**Films that contain phosphorus: ionisation energy, electron affinity and band gap**

Each row of the table belongs to one of 11 films that contain phosphorus and gives ionisation energy, electron affinity and band gap, calculated with PBE in PySCF 2.15.1. The crystal structures were relaxed beforehand with another method, PBEsol.

| crystal | crystal structure | film | ionisation energy (eV) | electron affinity (eV) | band gap (eV) |
|---|---|---|---|---|---|
| BaPCl(010) | Cc | 4.7 Å | 3.70 | 2.41 | 1.29 |
| AlGaPN(11-20) | P3m1 | 3.5 Å | 5.62 | 3.11 | 2.51 |
| In5As4P(11-20) | R3m | 4.3 Å | 5.05 | 3.44 | 1.60 |
| GaP(10-10) | wurtzite | 10.0 Å | 5.34 | 3.87 | 1.46 |
| InP(110) | – | 8 Å, P at the surface | 5.23 | 3.89 | 1.34 |
| AlIn2Sb2P(010) | Imm2 | 4.4 Å | 4.50 | 3.92 | 0.58 |
| InBP2(11-20) | R3m | 3.6 Å | 5.47 | 4.24 | 1.23 |
| Cd2PCl(11-20) | P3m1 | 8.6 Å | 5.31 | 4.33 | 0.99 |
| GeSnPCl(11-20) | R3m | 5.9 Å | 4.77 | 4.41 | 0.36 |
| BP(10-10) | wurtzite | 8.3 Å | 5.24 | 4.47 | 0.76 |
| AlInP2(11-20) | R3m | 6.0 Å | 5.55 | 4.96 | 0.60 |

The band gap and the electron affinity tend to move in opposite directions: a crystal whose band gap is larger usually has a smaller electron affinity. Compare In5As4P(11-20) with BaPCl(010): In5As4P(11-20) has the larger band gap, 1.60 eV against 1.29 eV, and still its electron affinity (3.44 eV) is larger than that of BaPCl(010) (2.41 eV). The electron affinity is largest for AlInP2(11-20) (4.96 eV) and smallest for BaPCl(010) (2.41 eV).